This page collects 19 crystals of space group Imm2 together with their mean nearest-neighbour distance and density, which we calculated with PET-OMAD-S using UPET. While the other values are calculated, the mean atomic mass is read off from the composition given by the formula.

```
crystal,mean nearest-neighbour distance (Å),density (g/cm³),mean atomic mass (u)
BiAs3Te4Se2,2.855,7.0,110.21
Mg2CdHg2Te5,2.798,5.9,120.02
AlGa2In2Sb5,2.695,5.4,100.49
ZnCd2Te3,2.694,5.8,112.17
TiTaMo2,2.680,11.0,105.18
W5Si9Ge,2.591,10.2,82.97
Cu4Au3,2.583,14.5,120.73
LiIn2BiSeS,2.574,5.5,92.77
TaNb5P6,2.516,7.4,69.28
SiGeSn,2.488,4.8,73.14
Mg3SeS2,2.465,2.5,36.00
Si9Pb,2.374,3.5,46.00
In3As2N,2.332,6.0,84.72
Zr4HfCN4,2.260,8.5,61.14
Ga2S3,2.250,3.7,47.13
Ga5P4N,2.199,4.5,48.65
W2MoN3,2.157,13.9,84.28
HfTi2MoN2,2.044,8.6,66.36
Hf3Ti3N8,2.007,7.9,56.51
```

- As a rule of thumb for this table, a higher mean atomic mass goes along with a larger mean nearest-neighbour distance, though not in every case.
- W2MoN3 and Mg3SeS2 break the pattern: W2MoN3 has the higher mean atomic mass of the two (84.28 u versus 36.00 u), and still its mean nearest-neighbour distance (2.157 Å) is smaller than that of Mg3SeS2 (2.465 Å).
- The mean nearest-neighbour distance ranges from 2.007 Å for Hf3Ti3N8 up to 2.855 Å for BiAs3Te4Se2.